**Lattice parameter a and lattice parameter b of crystals of space group Pmc2_1 that contain sulfur**

For 6 crystals of space group Pmc2_1 that contain sulfur, we calculated the lattice parameter a and lattice parameter b with Stillinger-Weber, running LAMMPS 22 Jul 2025. Here is what came out.

| crystal | a (Å) | b (Å) |
|---|---|---|
| Zn2SeS | 3.92 | 6.83 |
| CdHgS2 | 4.13 | 7.16 |
| CdZnS2 | 4.00 | 6.83 |
| ZnCdSeS | 4.06 | 7.04 |
| Hg2SeS | 4.22 | 7.32 |
| Cd2SeS | 4.20 | 7.29 |

The lattice parameter a ranges from 3.92 Å for Zn2SeS up to 4.22 Å for Hg2SeS. Where the lattice parameter b is larger, the lattice parameter a is usually larger too.